This table gives formation energy, lattice parameter a and band gap for 6 crystals of space group P-62m that contain phosphorus. Calculations done in CP2K 2026.2 at the PBEsol level.

| crystal | formation energy (eV/atom) | a (Å) | band gap (eV) |
|---|---|---|---|
| CaLiP | −1.053 | 6.92 | 1.250 |
| CaAgP | −0.811 | 6.96 | 0.000 |
| Ca3Ag3AsP2 | −0.814 | 7.02 | 0.000 |
| Ti4P2C | −1.172 | 9.99 | 0.000 |
| Mo4P2C | −0.438 | 9.98 | 0.000 |
| V4P2C | −0.876 | 9.46 | 0.000 |

Most crystals here follow one pattern. The larger the lattice parameter a, the smaller the band gap. A few break it. 3 crystals contain calcium. Their mean lattice parameter a is 6.97 Å. The others average 9.81 Å.